Calculated minimum optical phonon frequency, shear modulus and bulk modulus of crystals that contain molybdenum

Here you'll find 17 crystals that contain molybdenum. For each, the minimum optical phonon frequency, shear modulus and bulk modulus were calculated with PET-OMat-S in UPET 0.3.1.

```
crystal     structure  min. optical phonon at Γ (cm⁻¹)  shear modulus (GPa)  bulk modulus (GPa)
HfTa2Mo3C6         Pm                             33.1                143.2                 293
W4Mo3N7          P3m1                             38.0                130.7                 352
Nb2VMoSi8      P4/mmm                            103.7                120.1                 170
TaW5Mo2        I4/mmm                            111.7                116.8                 271
NbMoSi          P-62m                             79.5                112.1                 208
RuMo3Si8         Cmmm                             51.3                110.5                 166
CoRuWMo          Pmmm                             90.9                102.5                 264
TiIrWMo         F-43m                            127.5                100.3                 244
Ni5IrWMo         Amm2                            101.1                 96.8                 245
TaMo2       CdI2 type                            159.0                 87.2                 232
TaNbMo2          Imm2                            156.0                 71.5                 218
VAlMo            I4mm                            191.5                 65.8                 162
V3Al2Mo3         Pmm2                            102.8                 64.0                 180
NbMo           P4/mmm                             99.5                 59.2                 208
TiTaMo2        P4/mmm                            110.9                 21.0                 188
Y2MoGeS8        I-4m2                            -47.6                 20.4                  49
Ba3MoO6          C2/m                             64.7                 19.3                  89
```

The minimum optical phonon frequency ranges from -47.6 cm⁻¹ for Y2MoGeS8 up to 191.5 cm⁻¹ for VAlMo. The minimum optical phonon frequency doesn't follow the shear modulus in any obvious pattern across this table. The 3 crystals that contain vanadium have a mean minimum optical phonon frequency of 132.7 cm⁻¹, the others one of 84.0 cm⁻¹.

Some frequencies below are listed as negative. These are imaginary frequencies, and they mean the structure isn't stable as given here.